The 9 point defects in crystals that contain iron in the table below were treated with EAM in LAMMPS, and their calculated distance to the site's neighbours and change in volume per atom are listed.

```
crystal    crystal structure                      defect  mean distance to neighbours (Å)  change in volume (%)
FePt3                 P4/mmm  Ag-doped, cell of 32 atoms                             2.72                   0.2
FePd3             Cu3Au type                      25% Ni                             2.71                  -0.1
AlFe3                  Fm-3m                    12.5% Pb                             2.67                   3.3
FeNi5Pt2              P4/mmm                      20% Pd                             2.62                   5.7
Fe2CoNi               P4/mmm                      25% Au                             2.58                   3.0
Fe2Co3Ni3              P-4m2                    16.7% Al                             2.56                   2.5
FeNi3             Cu3Au type                      25% Mo                             2.54                   1.6
AlFeCo2              Heusler  Ni-doped, cell of 32 atoms                             2.51                   0.0
Fe                       bcc  Cu-doped, cell of 32 atoms                             2.50                   0.2
```

The data show no consistent trend linking the change in volume per atom to the distance to the site's neighbours. Separating the table into the 4 crystals that contain nickel and the others gives mean changes in volume per atom of 3.2 % and 0.7 % respectively.